**Electron affinity, ionisation energy and minimum direct gap of selected films that contain aluminium**

Calculation setup: HSE06@PBE, code GPAW. The table gives electron affinity, ionisation energy and minimum direct gap for 12 films that contain aluminium. Before these calculations, all crystal structures were relaxed with r2SCAN.

```
crystal	crystal structure	film	electron affinity (eV)	ionisation energy (eV)	minimum direct gap (eV)
MgAl2C2(10-11)	P-3m1	10.5 Å	1.71	4.064	2.53
AlSb(110)	zinc blende	8.7 Å	3.81	5.187	1.90
AlGa2As3(11-20)	P3m1	8.0 Å	3.77	5.496	2.12
Al6SbAs3P2(010)	Cm	12.1 Å	3.54	5.607	2.17
Al4SbAs3(010)	Cm	6.2 Å	4.76	5.616	0.88
Al2InP3(100)	Imm2	5.9 Å	4.67	5.940	1.49
AlGa2P3(100)	C2	5.8 Å	4.73	5.943	1.21
AlAs(001)	Pa-3	7.0 Å	3.62	5.988	2.74
Al2PN(010)	Cm	15.6 Å	2.82	6.013	3.43
InAlN2(010)	Cm	6.6 Å	3.94	6.112	2.18
AlP(11-20)	wurtzite	3.9 Å	3.41	6.467	3.29
Al2O3(100)	C2/m	11.6 Å	1.97	8.249	6.42
```

There is an inverse tendency between electron affinity and minimum direct gap. Where the electron affinity is larger, the minimum direct gap is mostly smaller. Al2PN(010) goes against this: its electron affinity is larger than that of MgAl2C2(10-11) (2.82 eV against 1.71 eV), yet its minimum direct gap is larger (3.43 eV against 2.53 eV). Electron affinity ranges from 1.71 eV for MgAl2C2(10-11) to 4.76 eV for Al4SbAs3(010).